**Films that contain indium: minimum direct gap and mean nearest-neighbour distance**

Below are 9 films that contain indium. For each, the table gives minimum direct gap and mean nearest-neighbour distance, calculated with r2SCAN in the unnamed code.

| crystal | crystal structure | film | minimum direct gap (eV) | mean nearest-neighbour distance (Å) |
|---|---|---|---|---|
| ZnAlInO4(11-20) | R3m | 6.6 Å | 2.417 | 1.90 |
| In2MoO6(001) | P4_2/mnm | 14.4 Å | 1.617 | 1.96 |
| ScInO3(11-20) | R3c | 5.4 Å | 2.506 | 2.03 |
| Sc4InN5(110) | I4/mmm | 4.5 Å | 1.459 | 2.15 |
| GaInAg2Se4(100) | I-4 | 12.0 Å | 0.904 | 2.46 |
| In2S3(11-20) | R-3c | 6.6 Å | 1.208 | 2.50 |
| In2SbP(110) | – | 8 Å, Sb at the surface | 1.055 | 2.59 |
| GaInSb2(11-20) | R3m | 11.4 Å | 0.744 | 2.69 |
| InMo3Te3(0001) | P6_3/m | 9.2 Å | 0.196 | 2.76 |

The largest mean nearest-neighbour distance belongs to InMo3Te3(0001) (2.76 Å). The smallest mean nearest-neighbour distance belongs to ZnAlInO4(11-20) (1.90 Å). Look at minimum direct gap and mean nearest-neighbour distance side by side. A larger minimum direct gap usually comes with a smaller mean nearest-neighbour distance. Not every crystal fits. ScInO3(11-20) has a larger minimum direct gap than ZnAlInO4(11-20) (2.506 eV against 2.417 eV), but a larger mean nearest-neighbour distance (2.03 Å against 1.90 Å).